Calculated mean nearest-neighbour distance and ionisation energy of films that contain oxygen

Below are 10 films that contain oxygen. For each one, VASP 6.6.1 calculations at the r2SCAN level give the mean nearest-neighbour distance and ionisation energy shown.

```
crystal	crystal structure	film	mean nearest-neighbour distance (Å)	ionisation energy (eV)
K2O(110)	antifluorite	9.0 Å	2.66	2.5
ScInO3(11-20)	R3c	8.1 Å	2.05	6.8
CsClO4(001)	F-43m	12.1 Å	1.76	7.4
SiGeO4(001)	P2_1/c	4.7 Å	1.64	8.5
Cs2O(11-20)	R-3m	6.2 Å	2.66	2.3
CdO(001)	rock salt	16.5 Å	2.36	5.0
ZnO(10-10)	wurtzite	5.7 Å	1.88	6.0
GaAgO2(11-20)	R-3m	6.0 Å	1.93	5.5
Sr2TiSnO6(100)	P4/mbm	5.7 Å	2.02	5.8
ZnCdO2(11-20)	P3m1	10.1 Å	1.99	5.8
```

You can see a tendency for the ionisation energy to be lower where the mean nearest-neighbour distance is larger. ScInO3(11-20) and GaAgO2(11-20) go against the tendency. The mean nearest-neighbour distance of ScInO3(11-20) is larger (2.05 Å, compared with 1.93 Å), and still its ionisation energy is higher: 6.8 eV compared with 5.5 eV.